Calculated longitudinal speed of sound and net spin moment per atom for crystals with the half-Heusler structure

The table lists the longitudinal speed of sound and net spin moment per atom of 8 crystals with the half-Heusler structure, all calculated with PBE in VASP.

```
crystal  longitudinal speed of sound (km/s)  net moment per atom (μB)
DyPtBi                                  3.1                       1.6
MnPtAs                                  3.8                       1.3
MnPtSb                                  3.8                       1.3
MnPtSi                                  4.3                       1.0
NiMoSi                                  5.8                       0.5
CoMoSi                                  6.6                       0.3
TiFeP                                   6.8                       0.3
VNiSi                                   6.9                       0.3
```

Crystals with a larger net spin moment per atom tend to have a lower longitudinal speed of sound. Averaged over the 4 crystals that contain platinum, the net spin moment per atom comes to 1.3 μB. For the remaining crystals the mean is 0.3 μB.